## Maximum atomic spin moment and density of states near the Fermi level for point defects in crystals that contain tantalum

This table holds calculated maximum atomic spin moment and density of states near the Fermi level for 7 point defects in crystals that contain tantalum. The method is PBE, and the program is Quantum ESPRESSO 7.5.

| crystal | crystal structure | defect | max. spin moment of an atom (μB) | DOS within 0.4 eV of the Fermi level (states/eV per atom) |
|---|---|---|---|---|
| TaNbCo4 | P-3m1 | 25% Zr | 1.0 | 1.452 |
| TaCo2 | cubic Laves | Ni-doped, cell of 24 atoms | 0.4 | 1.417 |
| TiTaNi4 | F-43m | Hf-doped, cell of 24 atoms | 0.3 | 1.228 |
| TaCo6Mo | P4/mmm | Mo vacancy, cell of 31 atoms | 1.1 | 1.003 |
| TaCo6W | P-6m2 | 5.56% Ni | 0.5 | 0.854 |
| Ta2NbVO8 | Cmm2 | O vacancy (site 2 of 4), cell of 23 atoms | 1.8 | 0.432 |
| ZrTaC2 | R-3m | Mn-doped, cell of 28 atoms | 2.7 | 0.335 |

By and large, the crystals with the higher density of states near the Fermi level are those with the smaller maximum atomic spin moment. Against this tendency, the density of states near the Fermi level of TaNbCo4 with 25% Zr exceeds that of Hf-doped TiTaNi4 (1.452 states/eV per atom against 1.228 states/eV per atom), while its maximum atomic spin moment is larger: 1.0 μB against 0.3 μB. The maximum atomic spin moment is largest for Mn-doped ZrTaC2, at 2.7 μB, and smallest for Hf-doped TiTaNi4, at 0.3 μB.